### Change in volume per atom, density of states near the Fermi level and distance to the site's neighbours of point defects in crystals that contain zirconium

This table gives change in volume per atom, density of states near the Fermi level and distance to the site's neighbours for 11 point defects in crystals that contain zirconium. They were computed in GPAW 26.7.0 at the LDA level.

```
crystal   crystal structure                                              defect  change in volume (%)  DOS within 0.4 eV of the Fermi level (states/eV per atom)  mean distance to neighbours (Å)
ZrHfN2                P-6m2                                               25% C                  2.07                                                       0.26                            2.251
ZrAl3                I4/mmm                                            16.7% Hg                  4.76                                                       0.33                            2.921
ZrCo2           cubic Laves                          Nb-doped, cell of 24 atoms                 −0.79                                                       1.22                            2.792
LaZr3Si4                 Pm  16.7% Nb, −0.75% biaxial strain in the (001) plane                 −1.27                                                       0.43                            2.736
ZrTiSi2              P2_1/m                                              25% Ta                 −2.10                                                       0.37                            2.645
Zr2As3P                  Pm                                              25% Hf                 −0.42                                                       0.19                            2.766
ZrHf3N4                Imm2                                            16.7% Bi                  4.92                                                       0.27                            2.422
Zr5TiN6               P-6m2                                              20% Nb                 −2.20                                                       0.31                            2.188
ZrTe2             CdI2 type       25% I, +1% biaxial strain in the (0001) plane                  2.33                                                       0.47                            2.938
ZrSnTe4               P-3m1                                              25% Bi                 −1.37                                                       0.59                            3.047
Zr5Hf3N8              P-6m2                                            16.7% Ti                 −1.07                                                       0.25                            2.180
```

The distance to the site's neighbours is largest for ZrSnTe4 with 25% Bi (3.047 Å) and smallest for Zr5Hf3N8 with 16.7% Ti (2.180 Å). A higher density of states near the Fermi level is, as a rule, accompanied by a larger distance to the site's neighbours. The tendency does not hold for Zr5TiN6 with 20% Nb and Zr2As3P with 25% Hf. Although the density of states near the Fermi level of Zr5TiN6 with 20% Nb, 0.31 states/eV per atom, is higher than that of Zr2As3P with 25% Hf, 0.19 states/eV per atom, its distance to the site's neighbours of 2.188 Å is smaller than the 2.766 Å of Zr2As3P with 25% Hf. Averaged over the 4 crystals that contain nitrogen, the distance to the site's neighbours is 2.260 Å. For the rest it is 2.835 Å.